## Calculated density, formation energy and mean nearest-neighbour distance of crystals that contain iron

This entry gives the calculated density, formation energy and mean nearest-neighbour distance for 7 crystals that contain iron, obtained with PBEsol in VASP.

```
crystal     structure  density (g/cm³)  formation energy (eV/atom)  mean nearest-neighbour distance (Å)
FeCo2NiB4        Amm2             7.47                      −0.424                                 1.95
Ti2MnFe9N3      P-3m1             7.62                      −0.307                                 1.99
Ba3Fe2SeO5     P4/mmm             6.25                      −1.996                                 2.29
AlFeAs2Se6        R3m             4.73                      −0.076                                 2.41
MnFe6Co5         Pmmm             8.64                       0.007                                 2.42
MnFeCo9Pt        P3m1            10.53                       0.045                                 2.47
TaVFe2         P4/mmm            11.44                      −0.182                                 2.47
```

Crystals with a higher density tend to have a larger mean nearest-neighbour distance as well, though not in every case. Against the trend, the mean nearest-neighbour distance of FeCo2NiB4 is smaller than that of AlFeAs2Se6, 1.95 Å against 2.41 Å, although its density is higher, 7.47 g/cm³ against 4.73 g/cm³. Of all entries, TaVFe2 has the highest density (11.44 g/cm³) and AlFeAs2Se6 the lowest density (4.73 g/cm³).

Calculations of this kind do not show whether all of these crystals can be made. Some of them exist only on paper.